## Density of states near the Fermi level, work function and net spin moment per atom across a set of films that contain hafnium

None of the values in this table are measured. The density of states near the Fermi level, work function and net spin moment per atom of these 6 films that contain hafnium come from PBEsol calculations carried out in GPAW.

| crystal | crystal structure | film | DOS within 0.2 eV of the Fermi level (states/eV per atom) | work function (eV) | net moment per atom (μB) |
|---|---|---|---|---|---|
| HfTiCrN3(110) | I4mm | 8.6 Å | 0.25 | 3.06 | 0.4 |
| HfMnAl2Ge2(100) | – | 8 Å, Hf at the surface | 0.52 | 3.56 | 0.4 |
| HfAlCo2(110) | – | 9 Å, Al at the surface | 0.79 | 4.66 | 0.2 |
| HfCoIrSi2(110) | Cmme | 7.1 Å | 0.68 | 4.78 | 0.0 |
| HfCo2Ni2W(100) | – | 8 Å, Co at the surface | 0.85 | 4.57 | 0.3 |
| HfMnGe(10-10) | P-62m | 5.7 Å | 0.92 | 3.81 | 0.7 |

The net spin moment per atom runs from 0.0 μB for HfCoIrSi2(110) up to 0.7 μB for HfMnGe(10-10). Compare work function and net spin moment per atom and you find that the larger the work function, the smaller the net spin moment per atom, in most but not all cases. The tendency does not hold everywhere. Take HfMnGe(10-10) and HfTiCrN3(110): HfMnGe(10-10) has the larger work function, 3.81 eV against 3.06 eV, but its net spin moment per atom of 0.7 μB is larger than the 0.4 μB of HfTiCrN3(110).